Elastic constant C12 and maximum zone-centre phonon frequency without LO shift of crystals that contain bismuth

Below are the elastic constant C12 and maximum zone-centre phonon frequency without LO shift of 12 crystals that contain bismuth, all calculated in UPET at the PET-OMAD-S level.

| crystal | structure | C12 (GPa) | max. phonon at Γ, no LO shift (cm⁻¹) |
|---|---|---|---|
| CsBiS2 | R-3m | 17.92 | 244 |
| HfAlTlBi2 | P-4m2 | 18.02 | 270 |
| TlBiTeSe | R3m | 21.83 | 126 |
| LiBi6Se8 | R-3 | 22.18 | 213 |
| Ga2InBiSb2 | P3m1 | 29.14 | 202 |
| Ga4Bi2SbP | I-42m | 38.70 | 314 |
| LaBi3 | Cu3Au type | 47.88 | 98 |
| CdRuBiP | R3m | 61.16 | 415 |
| CuAuSnBi | P3m1 | 66.81 | 193 |
| LiPd2Bi | Heusler | 96.67 | 308 |
| Au2Bi | cubic Laves | 106.31 | 188 |
| AlBiO3 | R3c | 118.99 | 713 |

No clear link between maximum zone-centre phonon frequency without LO shift and elastic constant C12 appears in these values. Whether every crystal here can be made is not shown by such calculations, and some exist only on paper.